The following table gives effective hole mass and band gap for each of 13 sheets that contain tungsten, as calculated at the PBE+D3(BJ) level in VASP.

\begin{tabular}{lrrr}
\hline
crystal & form & hole mass (mₑ) & band gap (eV) \\
\hline
W2TeSe3 & single layer & 0.475 & 1.462 \\
WSe2 & 3 layers & 0.860 & 1.096 \\
WS2 & 4 layers & 0.630 & 1.040 \\
W5Se4S6 & single layer & 0.443 & 1.816 \\
Cu2WS4 & 2 layers & 0.756 & 1.532 \\
W3MoTeS7 & single layer & 0.517 & 1.706 \\
W2TeS3 & single layer & 0.521 & 1.613 \\
WMo2Se3S3 & single layer & 0.572 & 1.664 \\
WMoSe3S & 4 layers & 1.035 & 0.535 \\
W3MoS8 & 2 layers & 0.910 & 1.275 \\
W4S3O5 & 2 layers & 0.762 & 0.909 \\
W2Se3S & single layer & 0.454 & 1.666 \\
WMo2Se4S2 & 2 layers & 1.160 & 1.195 \\
\hline
\end{tabular}

At the upper end of the effective hole mass column stands WMo2Se4S2 with 1.160 mₑ. At the lower end stands W5Se4S6 with 0.443 mₑ. The effective hole mass and the band gap tend to move in opposite directions: a larger effective hole mass usually comes with a smaller band gap.

An exception is found in WMo2Se3S3 and W2TeSe3. The effective hole mass is 0.572 mₑ for WMo2Se3S3 and 0.475 mₑ for W2TeSe3, so WMo2Se3S3 has the larger effective hole mass, while its band gap, 1.664 eV, is larger than that of W2TeSe3, 1.462 eV. The mean effective hole mass is 0.758 mₑ for the crystals outside the group of 3 that contain tellurium, and 0.504 mₑ within that group.